## Results for crystals of space group Ibam: refractive index and band gap

The table below lists the refractive index and band gap of 7 crystals of space group Ibam, all calculated with PBEsol in VASP 6.6.1.

| crystal | long-wavelength refractive index | band gap (eV) |
|---|---|---|
| Na3AgS2 | 2.04 | 2.22 |
| Na2CaSe2 | 2.04 | 2.06 |
| Na2MgSe2 | 2.10 | 2.08 |
| Na2ZnS2 | 2.10 | 2.40 |
| Na2CdS2 | 2.15 | 1.71 |
| ZnSiO3 | 1.64 | 3.45 |
| Na2ZnSe2 | 2.28 | 1.83 |

ZnSiO3 came out with the largest band gap (3.45 eV), while Na2CdS2 had the smallest band gap (1.71 eV). In most cases, a crystal with a higher refractive index showed a smaller band gap.

One case ran the other way: Na2ZnS2, with the higher refractive index (2.10 against 2.04 for Na2CaSe2), had a band gap of 2.40 eV, larger than the 2.06 eV of Na2CaSe2. For the 3 crystals that contain zinc, the mean band gap came to 2.56 eV. For the remaining crystals it came to 2.02 eV.